The table lists the mean nearest-neighbour distance, band gap, density and formation energy of 9 crystals that contain sulfur, all calculated with revPBE in SIESTA 5.4.2.

```
crystal,structure,mean nearest-neighbour distance (Å),band gap (eV),density (g/cm³),formation energy (eV/atom)
Hg4TeSeS2,Cm,2.634,0.0,7.464,-0.3627
Hg6TeS5,P3m1,2.640,0.0,7.050,-0.2736
CdPbS2,R-3m,2.859,1.0,6.492,-0.5515
RuS2,Pnnm,2.317,0.7,5.759,-0.5117
BeCd2HgS4,Pm,2.364,1.2,4.979,-0.5784
Ta3NbS10,Pmm2,2.370,0.0,4.556,-0.6998
KInTeS,Pmm2,2.786,0.0,3.322,-0.7805
KScTeS,Pmm2,2.737,1.2,2.659,-1.3735
Na2Li2SeS3,P3m1,2.560,0.9,2.240,-0.8758
```

The mean nearest-neighbour distance varies from crystal to crystal without any evident link to the formation energy.